For 13 crystals of space group P2_1/c, WC calculations in SIESTA yield the density and lattice parameter b shown in the table.

\begin{tabular}{lrr}
\hline
crystal & density (g/cm³) & b (Å) \\
\hline
NaCO2 & 2.341 & 5.27 \\
FeAsS & 6.360 & 5.63 \\
Sr2ZnWO6 & 6.921 & 5.60 \\
Pt2SiGe & 12.885 & 6.05 \\
HfO2 & 10.240 & 5.17 \\
CdNiSb4 & 7.673 & 6.55 \\
ZrO2 & 5.828 & 5.23 \\
CdCoSb4 & 7.779 & 6.53 \\
Co2SiGe & 7.443 & 5.95 \\
Ni2SiGe & 7.170 & 5.70 \\
HfSe2 & 8.251 & 6.68 \\
HfTiO4 & 7.079 & 4.72 \\
Na2ZnS2 & 2.764 & 7.07 \\
\hline
\end{tabular}

- At 12.885 g/cm³, the density of Pt2SiGe is the highest in the set. NaCO2 has the lowest, 2.341 g/cm³.
- In this set the density does not follow the lattice parameter b in any clear way.
- HfO2 and ZrO2 agree closely in lattice parameter b at 5.17 Å and 5.23 Å, but their densities of 10.240 g/cm³ and 5.828 g/cm³ are clearly apart.